The following table gives calculated values for the formation energy, transverse speed of sound, density and bulk modulus of 10 crystals of four elements. All values come from PET-MAD-S 1.6 calculations performed in UPET.

```
crystal               formation energy (eV/atom)  transverse speed of sound (km/s)  density (g/cm³)  bulk modulus (GPa)
Cd8Te4Se3S (P3m1)                         -0.653                             1.517            5.527                  43
InCuSeS (R3m)                             -0.555                             1.933            5.305                  56
SrLi4Se2Cl2 (P4/mmm)                      -1.765                             1.979            2.644                  26
LiCSN (P6_3mc)                            -0.473                             2.026            1.316                  17
Sn2Pb2SeS3 (P4/mmm)                       -0.544                             2.044            6.473                  54
Sc2Cu3Ru3C2 (Pmmm)                        -0.100                             3.029            7.774                 173
Al3In2As2P3 (R3m)                         -0.541                             3.050            3.908                  68
Hf2TiC2N (I4mm)                           -1.414                             4.042           10.641                 219
YScIn2N4 (Pmmm)                           -0.997                             4.110            6.783                 185
ZrTi2NbSi8 (Amm2)                         -0.546                             4.428            4.683                 132
```

As a rule, those crystals whose bulk modulus is higher also have a transverse speed of sound that is higher. An exception is Cd8Te4Se3S compared with LiCSN. Its bulk modulus is higher: 43 GPa versus 17 GPa. Its transverse speed of sound is lower: 1.517 km/s versus 2.026 km/s.